### Calculated density, density of states near the Fermi level and lattice parameter a of crystals of space group Pm-3 that contain gallium

This table contains 6 crystals of space group Pm-3 that contain gallium together with their density, density of states near the Fermi level and lattice parameter a, each calculated with PBEsol as implemented in GPAW 26.7.0.

```
crystal  density (g/cm³)  DOS within 0.2 eV of the Fermi level (states/eV per atom)  a (Å)
AlGaW6            16.374                                                       0.39   4.96
V6GaSi             6.448                                                       1.63   4.70
Nb6AlGa            8.054                                                       1.39   5.13
AlGaMo6            9.386                                                       0.44   4.92
V6GaGe             7.030                                                       1.62   4.73
Cr6AlGa            7.216                                                       0.66   4.55
```

In general, the density of states near the Fermi level is lower where the density is higher. One deviation concerns Nb6AlGa and Cr6AlGa: with 8.054 g/cm³ against 7.216 g/cm³, Nb6AlGa has the higher density, yet its density of states near the Fermi level, 1.39 states/eV per atom, is higher than the 0.66 states/eV per atom of Cr6AlGa. Among the listed crystals, the density is highest for AlGaW6 (16.374 g/cm³) and lowest for V6GaSi (6.448 g/cm³).